Crystals that contain germanium compared by maximum atomic spin moments

Values: maximum atomic spin moments of 13 crystals that contain germanium, obtained from PBE calculations run in CP2K. All structures had been relaxed with PBEsol first. The column of mean atomic mass is taken from the formula alone.

| crystal | mean atomic mass (u) | max. spin moment of an atom (μB) |
|---|---|---|
| CoWGe (P-62m) | 105.13 | 0.777 |
| CoRu5Si2Ge (Amm2) | 77.01 | 0.935 |
| NbMnGe (P-62m) | 73.49 | 2.370 |
| MnFeAgGe (F-43m) | 72.82 | 3.534 |
| HfMn6Ge6 (P6/mmm) | 72.61 | 2.162 |
| Mn3MoGe4 (R3) | 68.91 | 2.450 |
| Co2NiGe (Heusler) | 62.30 | 1.173 |
| ScCrGe2 (Cmcm) | 60.55 | 2.146 |
| Ti2V3Ge3 (P6_3/mcm) | 58.31 | 1.016 |
| V2Ni6Si3Ge (P3m1) | 50.91 | 0.000 |
| MnGeS2 (P4/mmm) | 47.92 | 4.492 |
| MnGeO3 (R3c) | 35.11 | 4.790 |
| TiNi4GeO8 (F-43m) | 34.52 | 1.580 |

In this table, maximum atomic spin moment and mean atomic mass show no clear relation. The largest maximum atomic spin moment belongs to MnGeO3 (4.790 μB), the smallest to V2Ni6Si3Ge (0.000 μB).